# Computed volume per atom and density of some crystals of space group C2/m

The table below lists the volume per atom and density of 12 crystals of space group C2/m, as calculated with PBE in VASP. The mean atomic mass follows from the formula of each crystal and is not among the calculated results.

```
crystal   volume per atom (Å³)  density (g/cm³)  mean atomic mass (u)
InAg2                    20.16             9.08                   110
PbO2                     14.95             8.86                    80
Zr2B3                    12.98             5.50                    43
Mg3Cd2O5                 11.48             5.46                    38
HgS2                     27.94             5.24                    88
Sb2Te4O                  37.47             4.88                   110
ZrO2                     15.11             4.51                    41
Y4S3N2                   21.34             4.15                    53
CdS2                     23.62             4.14                    59
MnB6                      7.43             3.83                    17
Y2GeS4                   24.71             3.63                    54
AlH                      11.24             2.07                    14
```

Of all the crystals listed, Sb2Te4O has the largest volume per atom (37.47 Å³) and MnB6 the smallest (7.43 Å³). Crystals with a higher mean atomic mass mostly have a larger volume per atom as well.

Not every pair fits, however. For InAg2 and Y2GeS4 the mean atomic mass is 110 u and 54 u, and the volume per atom is 20.16 Å³ and 24.71 Å³, so the higher mean atomic mass here goes with the smaller volume per atom. If we separate the 4 crystals that contain sulfur from the rest, we find a mean volume per atom of 24.40 Å³ for them and of 16.35 Å³ for the others.